### Computed values for crystals with the wurtzite structure: elastic constant C13, elastic constant C11 and bulk modulus

For 11 crystals with the wurtzite structure I ran r2SCAN+D3(BJ) calculations in VASP 6.6.1. The table shows the resulting elastic constant C13, elastic constant C11 and bulk modulus.

```
crystal  C13 (GPa)  C11 (GPa)  bulk modulus (GPa)
LiI             12         25               17.27
LiBr            17         33               22.81
CdTe            29         61               42.09
CuI             29         68               47.58
CuBr            41         65               52.65
CdSe            40         74               53.89
GaSb            23        106               56.65
AlSb            27        105               57.78
InAs            32        101               59.41
InN             94        226              142.61
GaN            102        373              201.33
```

- Of all the entries, GaN comes out with the highest bulk modulus (201.33 GPa), while the lowest bulk modulus belongs to LiI (17.27 GPa).
- I see a tendency for a higher bulk modulus to come with a higher elastic constant C11, with a few entries that don't follow it.
- I'd point to InAs and GaSb as one exception. The bulk modulus is 59.41 GPa for InAs and 56.65 GPa for GaSb, while the elastic constant C11 is 101 GPa for InAs and 106 GPa for GaSb, so the elastic constant C11 of InAs is lower despite its higher bulk modulus.